Mean nearest-neighbour distance, formation energy and minimum direct gap of crystals of space group P4mm

Values of mean nearest-neighbour distance, formation energy and minimum direct gap for 9 crystals of space group P4mm are given below. They were computed with VASP using r2SCAN.

\begin{tabular}{lrrr}
\hline
crystal & mean nearest-neighbour distance (Å) & formation energy (eV/atom) & minimum direct gap (eV) \\
\hline
Ba2HfTiO6 & 2.15 & -3.60 & 3.0 \\
BaZr2PbO6 & 2.21 & -3.18 & 4.0 \\
MgTiO3 & 1.88 & -3.03 & 3.7 \\
PbZrO3 & 2.13 & -2.78 & 3.1 \\
ZrHfSn2O6 & 2.09 & -2.68 & 2.4 \\
BaTiPb2O6 & 2.12 & -2.24 & 1.3 \\
SrTiPb2O6 & 2.10 & -2.24 & 1.8 \\
CaTiPb2O6 & 2.07 & -2.21 & 2.1 \\
ScAl2InN4 & 2.01 & -1.13 & 1.2 \\
\hline
\end{tabular}

Of all entries, BaZr2PbO6 has the largest minimum direct gap, at 4.0 eV, and ScAl2InN4 the smallest, at 1.2 eV. The data show a general tendency for formation energy to fall as minimum direct gap rises.

MgTiO3 and Ba2HfTiO6 do not follow this tendency. The minimum direct gap of MgTiO3 is larger (3.7 eV vs. 3.0 eV), yet its formation energy is higher than that of Ba2HfTiO6 (-3.03 eV/atom vs. -3.60 eV/atom). Crystals that contain zirconium (3 entries) have a mean minimum direct gap of 3.2 eV, the others one of 2.2 eV.